Calculated maximum zone-centre phonon frequency without LO shift, minimum optical phonon frequency, mean nearest-neighbour distance and band gap of crystals that contain nitrogen

For 7 crystals that contain nitrogen, the maximum zone-centre phonon frequency without LO shift, minimum optical phonon frequency, mean nearest-neighbour distance and band gap given below were calculated with r2SCAN using the unnamed plane-wave code.

\begin{tabular}{lrrrrr}
\hline
crystal & structure & max. phonon at Γ, no LO shift (cm⁻¹) & min. optical phonon at Γ (cm⁻¹) & mean nearest-neighbour distance (Å) & band gap (eV) \\
\hline
AlN & P6\_3/mmc & 704 & 258.62 & 1.90 & 4.0 \\
Sc3TiN4 & Pm-3m & 578 & 224.55 & 2.21 & 0.0 \\
ScHfN2 & R-3m & 593 & 182.72 & 2.25 & 0.0 \\
MgHfN2 & R-3m & 661 & 156.50 & 2.22 & 1.6 \\
GaAlN2 & Pmc2\_1 & 732 & 147.51 & 1.90 & 3.6 \\
Sc4GaN5 & C2/m & 636 & 112.53 & 2.21 & 0.8 \\
Sc3AlGaN5 & Imm2 & 701 & -82.56 & 2.13 & 1.2 \\
\hline
\end{tabular}

Averaged over the 4 crystals that contain scandium, the band gap is 0.5 eV, compared with 3.1 eV for the remaining entries. The band gap and the maximum zone-centre phonon frequency without LO shift tend to rise together in this table. One departure from the trend concerns AlN and GaAlN2. The band gap is 4.0 eV for AlN and 3.6 eV for GaAlN2, while the maximum zone-centre phonon frequency without LO shift is 704 cm⁻¹ and 732 cm⁻¹ respectively, so the maximum zone-centre phonon frequency without LO shift of AlN is lower.

In the table, negative phonon frequencies denote imaginary frequencies, which indicate that the structure is not stable in this form.